Calculated volume per atom and density for crystals of space group Cmc2_1

Calculations with PET-MAD-S 1.6+D3(BJ), performed in UPET 0.3.1, provide the volume per atom and density of the 6 crystals of space group Cmc2_1 tabulated below.

| crystal | volume per atom (Å³) | density (g/cm³) |
|---|---|---|
| HI | 27.589 | 3.8 |
| ZrGeTe4 | 29.544 | 6.3 |
| VZn2N3 | 11.304 | 5.5 |
| TaZn2N3 | 12.378 | 7.9 |
| HCl | 18.328 | 1.7 |
| HBr | 22.460 | 3.0 |

Among the entries, ZrGeTe4 has the largest volume per atom, at 29.544 Å³, and VZn2N3 has the smallest volume per atom, at 11.304 Å³. Knowledge of the density of a crystal in this table gives little indication of its volume per atom. In g/cm³, the density is 1.6605 times the mean atomic mass in u divided by the volume per atom in Å³. The sequence HCl 18.328 Å³, HBr 22.460 Å³, HI 27.589 Å³ follows one element down its group while the other elements stay the same. Over this sequence the volume per atom goes up at each step.